# Calculated maximum zone-centre phonon frequency without LO shift, volume per atom and density for crystals of space group Imm2 that contain oxygen

We calculate the maximum zone-centre phonon frequency without LO shift, volume per atom and density of 20 crystals of space group Imm2 that contain oxygen with SevenNet-l3i5 in SevenNet and collect the values in the table below. The formula alone fixes the mean atomic mass, so it is not a calculated result.

| crystal | mean atomic mass (u) | max. phonon at Γ, no LO shift (cm⁻¹) | volume per atom (Å³) | density (g/cm³) |
|---|---|---|---|---|
| YNbO4 | 41 | 854 | 22.633 | 3.006 |
| YScAl2O6 | 28 | 725 | 10.119 | 4.658 |
| Sr2RuS2O2 | 53 | 686 | 18.456 | 4.787 |
| SrCaNb2O6 | 41 | 608 | 13.193 | 5.154 |
| LaScAl2O6 | 33 | 712 | 10.512 | 5.273 |
| KAlRu2O6 | 36 | 748 | 11.326 | 5.340 |
| Si2GeSnO8 | 31 | 870 | 9.543 | 5.445 |
| Zn3Sn2O5 | 51 | 510 | 15.034 | 5.673 |
| BaSrCuO3 | 56 | 481 | 16.324 | 5.705 |
| SrCaSn2O6 | 46 | 693 | 13.407 | 5.711 |
| MgHfAl2O6 | 35 | 725 | 9.731 | 6.020 |
| LuScAl2O6 | 37 | 729 | 9.948 | 6.174 |
| HfAl2Cu2SnO8 | 43 | 692 | 11.384 | 6.316 |
| BaSrRu2O6 | 52 | 542 | 13.062 | 6.649 |
| Hf2SiGeO8 | 49 | 834 | 10.831 | 7.483 |
| SrCaTa2O6 | 59 | 680 | 12.982 | 7.490 |
| SrRu2PbO6 | 59 | 545 | 12.667 | 7.773 |
| Sn2Pb4P2O13 | 64 | 738 | 12.996 | 8.130 |
| Sn2Pb4Bi2O13 | 81 | 668 | 15.772 | 8.483 |
| Ta2Sn2Pb4O13 | 78 | 822 | 14.803 | 8.739 |

The density peaks at 8.739 g/cm³ for Ta2Sn2Pb4O13 and bottoms out at 3.006 g/cm³ for YNbO4. In most pairs of crystals, the one with the higher mean atomic mass also has the higher density. Compare Sr2RuS2O2 with MgHfAl2O6: Sr2RuS2O2 has the higher mean atomic mass (53 u versus 35 u) but the lower density (4.787 g/cm³ versus 6.020 g/cm³). Sr2RuS2O2 has heavier atoms than MgHfAl2O6, yet it is less dense. The reason is the larger volume per atom of Sr2RuS2O2, 18.456 Å³ compared with 9.731 Å³, and density is mass per volume. A further counterexample comes from YNbO4 and Si2GeSnO8. The mean atomic mass of YNbO4 (41 u) exceeds that of Si2GeSnO8 (31 u), yet YNbO4 has a density of 3.006 g/cm³, which is lower than the 5.445 g/cm³ of Si2GeSnO8. We compare the two factors of the density. The mean atomic mass of YNbO4 is higher, which raises its density, but its volume per atom of 22.633 Å³ exceeds the 9.543 Å³ of Si2GeSnO8 by enough that YNbO4 is still the less dense crystal. We split the table: the 4 crystals that contain lead average 8.281 g/cm³ in density, the others 5.680 g/cm³.